Crystals that contain nitrogen: calculated mean nearest-neighbour distance, density and band gap

Calculations with PBE in VASP provided the mean nearest-neighbour distance, density and band gap of the 10 crystals that contain nitrogen listed here. Mean atomic masses are obtained from the chemical formula, not from the calculations.

| crystal | structure | mean nearest-neighbour distance (Å) | mean atomic mass (u) | density (g/cm³) | band gap (eV) |
|---|---|---|---|---|---|
| Sc5Ga2InN8 | P1 | 2.0493 | 36.9 | 4.5 | 1.427 |
| Al5In3N8 | Cm | 1.9509 | 37.0 | 4.9 | 1.673 |
| NbAlN2 | P-3m1 | 2.0974 | 37.0 | 6.3 | 0.000 |
| Mg2CdN2 | P-3m1 | 2.2008 | 37.8 | 4.8 | 0.313 |
| Ga3InN4 | Pmc2_1 | 1.9907 | 47.5 | 6.2 | 0.881 |
| ZrN | rock salt | 2.2978 | 52.6 | 7.2 | 0.000 |
| Hf2GeN4 | P2_1/m | 1.9563 | 69.4 | 7.7 | 1.476 |
| Ta2Nb4N3 | C2/m | 2.1594 | 86.2 | 10.6 | 0.000 |
| In2SbN | P3m1 | 2.3739 | 91.4 | 6.1 | 0.000 |
| Hf4Ru2BN | P-3m1 | 2.4340 | 117.6 | 12.7 | 0.000 |

Crystals that contain indium, 4 in this table, reach a mean band gap of 0.995 eV. The remaining crystals have a mean of 0.298 eV. In general, the band gap is smaller where the mean nearest-neighbour distance is larger. The tendency fails for Mg2CdN2 and NbAlN2. Although Mg2CdN2 has the larger mean nearest-neighbour distance, 2.2008 Å against 2.0974 Å, its band gap of 0.313 eV is larger than the 0.000 eV of NbAlN2.